### Calculated density of states near the Fermi level and volume per atom for a set of crystals that contain tungsten

Calculations with the unnamed code at the r2SCAN level supply the density of states near the Fermi level and volume per atom of the 17 crystals that contain tungsten assembled in the table.

```
crystal,structure,DOS within 0.2 eV of the Fermi level (states/eV per atom),volume per atom (Å³)
Co2AgW,P4/mmm,1.174,12.982
IrW,Cmmm,0.689,15.054
Ti3W3Si4,Amm2,0.593,14.528
ZrAlWC,P-6m2,0.552,14.969
TiW7,Cmmm,0.525,15.919
WMoN2,Pmm2,0.507,10.143
W5Mo4,P-3m1,0.481,15.778
NbWMo,P3m1,0.462,16.387
TaNb2W5,I4/mmm,0.459,16.545
Ti5Ru4W,P4/mmm,0.432,14.722
NbWMo2,Cmmm,0.422,16.213
Al2W5Mo,P-4m2,0.402,15.319
LaWO4,Cmmm,0.394,14.446
RuWO4,Cmmm,0.386,10.853
TaW7,Cmmm,0.367,16.112
TiWBC,R3m,0.353,10.630
WSi2,Fddd,0.255,13.355
```

Across the table, the density of states near the Fermi level and the volume per atom appear largely unrelated.